What follows is a table of band gaps for 13 crystals that contain oxygen, computed with Quantum ESPRESSO at the PBEsol level. The geometries come from an earlier relaxation with PBE and were kept as they were for the present calculations. The mean atomic mass is included for reference and comes from the formula, not from the calculations.

```json
[
  {"crystal": "ZrNbSi2O8", "structure": "P1", "mean atomic mass (u)": 31, "band gap (eV)": 0.000},
  {"crystal": "AlGaCu2O4", "structure": "P2/m", "mean atomic mass (u)": 36, "band gap (eV)": 1.235},
  {"crystal": "SiGe3O8", "structure": "P2", "mean atomic mass (u)": 31, "band gap (eV)": 2.130},
  {"crystal": "ZrHfO4", "structure": "C2/m", "mean atomic mass (u)": 56, "band gap (eV)": 3.432},
  {"crystal": "Ba2TiSnO6", "structure": "Pmm2", "mean atomic mass (u)": 54, "band gap (eV)": 1.636},
  {"crystal": "Rb3PtO2", "structure": "P4_2/mnm", "mean atomic mass (u)": 81, "band gap (eV)": 0.000},
  {"crystal": "BaSrTiRuO6", "structure": "P4mm", "mean atomic mass (u)": 47, "band gap (eV)": 0.000},
  {"crystal": "Ba4ZrTiSn2O12", "structure": "I4/mmm", "mean atomic mass (u)": 56, "band gap (eV)": 1.857},
  {"crystal": "WGeO5", "structure": "Pmma", "mean atomic mass (u)": 48, "band gap (eV)": 0.000},
  {"crystal": "WO3", "structure": "P4/ncc", "mean atomic mass (u)": 58, "band gap (eV)": 0.743},
  {"crystal": "Ag2PtO2", "structure": "R-3m", "mean atomic mass (u)": 89, "band gap (eV)": 0.000},
  {"crystal": "Ba3Hf2TaO9", "structure": "P4/mmm", "mean atomic mass (u)": 73, "band gap (eV)": 0.000},
  {"crystal": "ZrHf2TiO8", "structure": "Cm", "mean atomic mass (u)": 52, "band gap (eV)": 2.070}
]
```

For the 4 crystals that contain zirconium, the mean band gap comes to 1.840 eV, against 0.638 eV for the other entries. The band gaps do not follow the mean atomic masses in any clear way across this set.